For 14 point defects in crystals that contain oxygen we ran r2SCAN calculations in the unnamed code. The table shows the resulting change in volume per atom, gap between filled and empty levels and distance to the site's neighbours.

| crystal | crystal structure | defect | change in volume (%) | gap between filled and empty levels (eV) | mean distance to neighbours (Å) |
|---|---|---|---|---|---|
| Li2O | Pnma | Rb-doped, cell of 48 atoms | 8.73 | 5.505 | 2.4904 |
| YTaO4 | C2/c | Ba-doped, cell of 24 atoms | 6.40 | 0.433 | 2.6046 |
| MgZn4CdO6 | Cm | Cl-doped, cell of 24 atoms | 5.88 | 0.000 | 2.4316 |
| Ti4Bi2O11 | C2/m | P-doped, cell of 34 atoms | 5.33 | 0.477 | 2.2100 |
| MgZn5O6 | P3m1 | Cl-doped, cell of 36 atoms | 4.13 | 0.000 | 2.4297 |
| Ag2O | Pn-3m | F-doped, cell of 24 atoms | 3.01 | 0.000 | 2.2127 |
| GaAgO2 | R-3m | 25% Hg | 2.53 | 0.000 | 2.2366 |
| ScVO4 | I4_1/amd | Hf-doped, cell of 48 atoms | 2.03 | 0.000 | 1.9289 |
| Ta2O5 | Cmmm | 5% Se | 1.75 | 1.933 | 2.6595 |
| Ga2O3 | Ia-3 | H-doped, cell of 40 atoms | 1.58 | 0.000 | 2.1133 |
| TiO2 | I4/m | Nb-doped, cell of 36 atoms | 0.96 | 0.000 | 1.9003 |
| Sr4TaAlO8 | C2/m | 6.25% N | 0.75 | 1.299 | 2.0539 |
| TaInO4 | P2/c | 25% Zn | −1.48 | 0.000 | 2.1183 |
| Y2Si2O7 | C2/m | 25% Sc | −3.33 | 5.328 | 2.1420 |

If you compare pairs of crystals, the one with the larger distance to the site's neighbours mostly also has the larger change in volume per atom. Not every pair follows this. For Ta2O5 with 5% Se the distance to the site's neighbours is 2.6595 Å and the change in volume per atom is 1.75 %. For P-doped Ti4Bi2O11 they are 2.2100 Å and 5.33 %. So the larger distance to the site's neighbours here comes with the smaller change in volume per atom. Another exception is Y2Si2O7 with 25% Sc: it has a larger distance to the site's neighbours than Hf-doped ScVO4 (2.1420 Å versus 1.9289 Å), but its change in volume per atom is smaller (−3.33 % versus 2.03 %). The change in volume per atom ranges from −3.33 % for Y2Si2O7 with 25% Sc up to 8.73 % for Rb-doped Li2O. Compare H-doped Ga2O3 and Y2Si2O7 with 25% Sc. Their distance to the site's neighbours is close (2.1133 Å versus 2.1420 Å), while their change in volume per atom is not (1.58 % versus −3.33 %).